Lattice parameter a and basal-plane Drude plasma energy of crystals of space group P4mm that contain ruthenium

This table covers 10 crystals of space group P4mm that contain ruthenium. Its columns give the lattice parameter a and basal-plane Drude plasma energy. The numbers come from r2SCAN calculations run in the unnamed plane-wave code.

| crystal | a (Å) | basal-plane Drude plasma energy (eV) |
|---|---|---|
| Ni2Ru2SiGe | 3.53 | 3.2 |
| CuRuMo2 | 3.18 | 4.1 |
| TiIrRuGe | 3.15 | 4.2 |
| HfTaNbRu3 | 3.13 | 4.1 |
| ZrTaNbRu3 | 3.12 | 4.5 |
| TiAgRuW | 3.10 | 4.1 |
| TiTaNbRu3 | 3.07 | 4.7 |
| TiIrRuW | 3.04 | 5.2 |
| TaNbRu3W | 2.99 | 5.4 |
| TiTaAlRu | 2.96 | 4.7 |

A pattern appears when we sort by basal-plane Drude plasma energy. As the basal-plane Drude plasma energy becomes higher, the lattice parameter a mostly becomes smaller. Some crystals may break the pattern. Here is one exception. The basal-plane Drude plasma energy of TiIrRuGe is 4.2 eV, and that of TiAgRuW is 4.1 eV. So TiIrRuGe has the higher basal-plane Drude plasma energy. But the lattice parameter a of TiIrRuGe is larger: 3.15 Å, compared with 3.10 Å for TiAgRuW. Let us start with the lattice parameter a. Ni2Ru2SiGe has the largest lattice parameter a in the table, at 3.53 Å. TiTaAlRu has the smallest, at 2.96 Å. Calculations like these cannot tell us whether every one of these crystals can be made. Some of them exist only on paper.